## Phosphorus-doped crystals that contain sulfur: calculated distance to the site's neighbours, change in volume per atom and substitution energy

The table that follows reports the distance to the site's neighbours, change in volume per atom and substitution energy of 9 phosphorus-doped crystals that contain sulfur, each calculated with PBE+D3(BJ) in VASP 6.6.1.

| crystal | crystal structure | defect | mean distance to neighbours (Å) | change in volume (%) | substitution energy (eV) |
|---|---|---|---|---|---|
| SnSeS | Cm | P-doped, cell of 24 atoms | 2.608 | −3.511 | 1.749 |
| Sb2S3 | C2/m | P-doped, cell of 30 atoms | 2.595 | −2.641 | 1.430 |
| Zr2Pt3Se8S2 | P-3m1 | P-doped, cell of 45 atoms | 2.561 | −1.178 | 1.845 |
| Hf3Se2S4 | P-3m1 | P-doped, cell of 36 atoms | 2.558 | −1.430 | 2.098 |
| ZrHfSeS3 | P3m1 | P-doped, cell of 36 atoms | 2.552 | −1.515 | 2.160 |
| ReMoSeS3 | P3m1 | P-doped, −3% biaxial strain in the (0001) plane, cell of 24 atoms | 2.451 | −1.097 | −0.350 |
| Mo2SeS3 | P3m1 | P-doped, cell of 24 atoms | 2.416 | −1.184 | 1.628 |
| Nb2Mo2Se7S | P3m1 | P-doped, cell of 36 atoms | 2.414 | −0.992 | 1.248 |
| Pt3Se4S2 | C2/m | P-doped, cell of 27 atoms | 2.403 | −0.822 | 0.214 |

The change in volume per atom ranges from −3.511 % for P-doped SnSeS up to −0.822 % for P-doped Pt3Se4S2. In general, the distance to the site's neighbours is smaller where the change in volume per atom is larger, although the trend is not strict. An exception is P-doped Zr2Pt3Se8S2: its change in volume per atom is larger than that of P-doped ZrHfSeS3 (−1.178 % against −1.515 %), yet its distance to the site's neighbours is larger (2.561 Å against 2.552 Å). The 3 crystals that contain molybdenum have a mean change in volume per atom of −1.091 %, while the others average −1.849 %. Each defect is taken as neutral, and its energy refers to exchange of atoms with the pure elements.